# Computed values for crystals of space group P4/mmm: formation energy and minimum direct gap

For 9 crystals of space group P4/mmm I ran PBE calculations in GPAW. The table shows the resulting formation energy and minimum direct gap. I didn't compute the mean atomic mass. It is simply worked out from the formula.

| crystal | formation energy (eV/atom) | mean atomic mass (u) | minimum direct gap (eV) |
|---|---|---|---|
| BaCaTi2O6 | −3.047 | 36.91 | 1.89 |
| Ba2YNbO6 | −2.978 | 55.25 | 0.22 |
| CdPbF4 | −2.241 | 65.93 | 3.54 |
| HfGe2SnO6 | −1.541 | 53.85 | 1.62 |
| Cs2BaPbI6 | −1.458 | 137.18 | 1.99 |
| NaSnBr2F | −1.445 | 64.10 | 0.60 |
| LiAgCl2 | −1.118 | 46.43 | 3.50 |
| Rb2SnPbI6 | −1.043 | 125.82 | 0.81 |
| BaSrLi2H6 | −0.505 | 24.49 | 1.99 |

In this set, the formation energy and the minimum direct gap don't seem to be connected in any obvious way.